### Data brief: electron affinity and band gap of films with (001) faces

Each row is one of 15 films with (001) faces. The columns give electron affinity and band gap. Every value was calculated with HSE06@PBE, using GPAW. Before these calculations, each structure was relaxed with PBEsol.

| crystal | crystal structure | film | electron affinity (eV) | band gap (eV) |
|---|---|---|---|---|
| Na3PTeS3(001) | – | 14 Å, Te at the surface | 3.58 | 2.57 |
| SiGe(001) | C2/c | 11.1 Å, H-capped | 3.39 | 1.74 |
| BiPO4(001) | Cmcm | 14.4 Å | 3.02 | 5.33 |
| MgWO4(001) | P2/c | 4.9 Å | 2.63 | 6.32 |
| LiAlO2(001) | P4_12_12 | 6.3 Å | 2.16 | 5.52 |
| NaSb(001) | P2_1/c | 5.5 Å | 2.25 | 1.69 |
| LiAgF4(001) | P2_1/c | 12.1 Å | 7.55 | 2.67 |
| LiBr(001) | rock salt | 16.2 Å | 1.29 | 6.08 |
| MgGeO3(001) | C2/c | 10.2 Å | 3.28 | 4.41 |
| PbGeO3(001) | C2/m | 13.4 Å | 3.96 | 2.26 |
| Pb2P2S7(001) | C2 | 21.8 Å | 3.51 | 2.79 |
| GeO2(001) | P4_12_12 | 9.0 Å | 5.64 | 3.79 |
| NaF(001) | rock salt | 6.9 Å | 0.94 | 7.68 |
| SrWO4(001) | I4_1/a | 5.9 Å | 1.82 | 6.43 |
| K4NaCl5(001) | I4/m | 6.1 Å | 1.09 | 6.21 |

The electron affinity and the band gap tend to move in opposite directions. Crystals with a larger electron affinity mostly have a smaller band gap. The trend fails for GeO2(001) and NaSb(001). By electron affinity, GeO2(001) is ahead: 5.64 eV against 2.25 eV. By band gap, the result is larger for GeO2(001): 3.79 eV against 1.69 eV. LiAgF4(001) and SiGe(001) form another exception. LiAgF4(001) has the larger electron affinity, at 7.55 eV against 3.39 eV. Yet its band gap is larger, at 2.67 eV against 1.74 eV. Mean band gap: 3.05 eV for the 4 crystals that contain germanium, 4.84 eV for all others.